**Lattice thermal conductivity at 300 K, minimum optical phonon frequency and maximum zone-centre phonon frequency without LO shift of crystals of space group P3m1**

The table below lists lattice thermal conductivity at 300 K, minimum optical phonon frequency and maximum zone-centre phonon frequency without LO shift for 8 crystals of space group P3m1, all calculated with PET-MAD-S 1.6+D3(BJ) in UPET.

| crystal | lattice thermal conductivity at 300 K (W/(m K)) | min. optical phonon at Γ (cm⁻¹) | max. phonon at Γ, no LO shift (cm⁻¹) |
|---|---|---|---|
| AsTeI | 4 | 68 | 215 |
| MgZnSe2 | 16 | 55 | 302 |
| In6As5P | 21 | 28 | 313 |
| Ga6As5P | 30 | 39 | 361 |
| AlInP2 | 40 | 77 | 416 |
| GaAlP2 | 59 | 96 | 442 |
| Al6As5P | 61 | 46 | 447 |
| AlBP2 | 69 | 138 | 706 |

In this table, maximum zone-centre phonon frequencies without LO shift and lattice thermal conductivities at 300 K put the crystals in one and the same order. In this set the lattice thermal conductivity at 300 K is highest for AlBP2 (69 W/(m K)) and lowest for AsTeI (4 W/(m K)). Down one group of the periodic table, with only one element changed, the lattice thermal conductivity at 300 K falls at each step: Al6As5P 61 W/(m K), Ga6As5P 30 W/(m K), In6As5P 21 W/(m K).